For this part of the report, 8 crystals of space group P-43m that contain arsenic were calculated with PET-OMAD-S in UPET, and their density and Young's modulus are given in the table. The mean atomic mass followed from the formula and was therefore not one of the calculated results.

```json
[
  {"crystal": "Ga4AsP3", "density (g/cm³)": 4.5, "Young's modulus (GPa)": 105.39, "mean atomic mass (u)": 55.84},
  {"crystal": "Mg3Cu3As4", "density (g/cm³)": 4.8, "Young's modulus (GPa)": 28.28, "mean atomic mass (u)": 56.32},
  {"crystal": "B4SbAs3", "density (g/cm³)": 5.5, "Young's modulus (GPa)": 226.49, "mean atomic mass (u)": 48.72},
  {"crystal": "Al4As3N", "density (g/cm³)": 3.8, "Young's modulus (GPa)": 113.13, "mean atomic mass (u)": 43.34},
  {"crystal": "Ga4As3N", "density (g/cm³)": 5.5, "Young's modulus (GPa)": 115.36, "mean atomic mass (u)": 64.71},
  {"crystal": "Mg4Ag4Sb3As", "density (g/cm³)": 6.1, "Young's modulus (GPa)": 32.36, "mean atomic mass (u)": 80.74},
  {"crystal": "In4As3N", "density (g/cm³)": 5.9, "Young's modulus (GPa)": 76.72, "mean atomic mass (u)": 87.26},
  {"crystal": "B4As3N", "density (g/cm³)": 5.1, "Young's modulus (GPa)": 322.28, "mean atomic mass (u)": 35.25}
]
```

B4As3N had the highest Young's modulus of all the crystals, 322.28 GPa, whereas the Young's modulus of Mg3Cu3As4 was the lowest, 28.28 GPa. When the crystals were compared, those with a higher mean atomic mass mostly had a lower Young's modulus. An exception to this was Ga4As3N: its mean atomic mass (64.71 u) was higher than that of Ga4AsP3 (55.84 u), but its Young's modulus (115.36 GPa) was higher than that of Ga4AsP3 (105.39 GPa). For B4As3N 322.28 GPa, Al4As3N 113.13 GPa, Ga4As3N 115.36 GPa, In4As3N 76.72 GPa, where one element was exchanged for the one below it in its group, the Young's modulus showed no steady trend.